The table below lists the density, volume per atom and maximum atomic spin moment I have calculated so far for 12 crystals of four elements, using PBEsol in VASP. The mean atomic mass column is taken from the formulas and not from any of the runs.

| crystal | density (g/cm³) | mean atomic mass (u) | volume per atom (Å³) | max. spin moment of an atom (μB) |
|---|---|---|---|---|
| MnCoNi3Pt3 (P4mm) | 14.4 | 109 | 12.58 | 3.38 |
| MnAg2GeS4 (I-42m) | 5.4 | 59 | 18.27 | 4.17 |
| Zr2HfVO8 (I-42m) | 6.9 | 45 | 10.80 | 0.92 |
| Co4PdPt2Ir (P2/c) | 14.9 | 116 | 12.85 | 1.86 |
| FeCoNiCu (Pmn2_1) | 9.1 | 59 | 10.81 | 2.50 |
| TaMnSe2O2 (Cmmm) | 7.3 | 71 | 16.20 | 3.54 |
| La2TiNiO6 (Fm-3m) | 6.9 | 48 | 11.61 | 1.50 |
| LaGd2YO6 (P3m1) | 7.4 | 64 | 14.23 | 6.78 |
| Ti3CrC2N2 (Cmmm) | 5.5 | 31 | 9.31 | 1.92 |
| Fe2CoPt2Ru3 (Pmm2) | 13.9 | 108 | 12.89 | 2.66 |
| Y2MnNiPb2 (P-4m2) | 8.8 | 118 | 22.31 | 3.50 |
| GdInCuO4 (I4mm) | 7.9 | 57 | 12.02 | 6.77 |

As far as I can see, the volume per atom tends to follow the mean atomic mass: where the mean atomic mass is higher, the volume per atom is usually larger too. The trend does not hold for MnCoNi3Pt3 and MnAg2GeS4. Although the mean atomic mass of MnCoNi3Pt3 is higher (109 u compared with 59 u), its volume per atom of 12.58 Å³ is smaller than the 18.27 Å³ of MnAg2GeS4. The same kind of exception appears for Co4PdPt2Ir and TaMnSe2O2. With 116 u, the mean atomic mass of Co4PdPt2Ir is higher than the 71 u of TaMnSe2O2, yet the volume per atom of Co4PdPt2Ir, 12.85 Å³, is smaller than that of TaMnSe2O2, 16.20 Å³. Co4PdPt2Ir and Y2MnNiPb2 have nearly the same mean atomic mass (116 u and 118 u), yet their volume per atom differs clearly, at 12.85 Å³ against 22.31 Å³.